**Substitution energy and change in volume per atom of point defects in crystals that contain nitrogen**

Let's start with the table. It has 8 point defects in crystals that contain nitrogen, and the substitution energy and change in volume per atom for each come from calculations with MACE-MPA-0+D3(BJ) in MACE.

| crystal | crystal structure | defect | substitution energy (eV) | change in volume (%) |
|---|---|---|---|---|
| Mg2SiSnN4 | C2 | Bi-doped, cell of 32 atoms | 2.2 | 1.39 |
| ScInN2 | R-3m | Ge-doped, +1.2% biaxial strain in the (0001) plane, cell of 28 atoms | 4.3 | 3.53 |
| CdSiN2 | R3m | Cu-doped, cell of 28 atoms | −0.3 | −3.02 |
| Sc5AlN6 | P2/m | O-doped, cell of 24 atoms | −3.3 | −0.71 |
| GaIn2N3 | P6_3mc | O-doped, cell of 36 atoms | −2.7 | −0.10 |
| Hf3N4 | I-43d | O-doped, cell of 28 atoms | −2.8 | 0.21 |
| Si3Ge3N8 | Pm | C-doped, cell of 28 atoms | 2.7 | 0.98 |
| GaInN2 | R3m | Ge-doped, cell of 28 atoms | 0.7 | −0.21 |

The change in volume per atom spans from −3.02 % for Cu-doped CdSiN2 up to 3.53 % for Ge-doped ScInN2. So substitution energy and change in volume per atom tend to rise together, and a higher substitution energy generally means a larger change in volume per atom. Not every crystal fits, though. Cu-doped CdSiN2 has a substitution energy of −0.3 eV against −2.8 eV for O-doped Hf3N4, but its change in volume per atom, at −3.02 %, is smaller than the 0.21 % of O-doped Hf3N4.

So the defects are taken as neutral, and each energy refers to atoms being exchanged with the pure elements.